The following table holds results for 6 crystals of space group I-4m2 that contain arsenic, namely their density, band gap and volume per atom. These were computed with vdW-DF-cx in SIESTA 5.4.2. No calculation is involved in the mean atomic mass, which is obtained from the formula. The calculations describe the crystals as given, but they do not establish that all of them can be made. Some have so far existed only on paper.

```
crystal   density (g/cm³)  mean atomic mass (u)  band gap (eV)  volume per atom (Å³)
Y2AsPO8               4.5                  34.3            3.9                 12.61
Al3As2P               3.2                  43.6            1.5                 22.62
Y2AsPS8               3.1                  45.0            0.0                 24.01
Al3SbAs2              3.8                  58.8            1.2                 25.54
AlGa2As3              4.6                  65.2            0.7                 23.63
Y2AsPSe8              4.4                  76.3            0.0                 28.60
```

The volume per atom mostly runs against the band gap, so that a larger band gap tends to come with a smaller volume per atom. Y2AsPS8 and Al3SbAs2 are one counterexample. The band gap of Al3SbAs2 (1.2 eV) is larger than that of Y2AsPS8 (0.0 eV), but the volume per atom of Al3SbAs2 (25.54 Å³) is larger than that of Y2AsPS8 (24.01 Å³).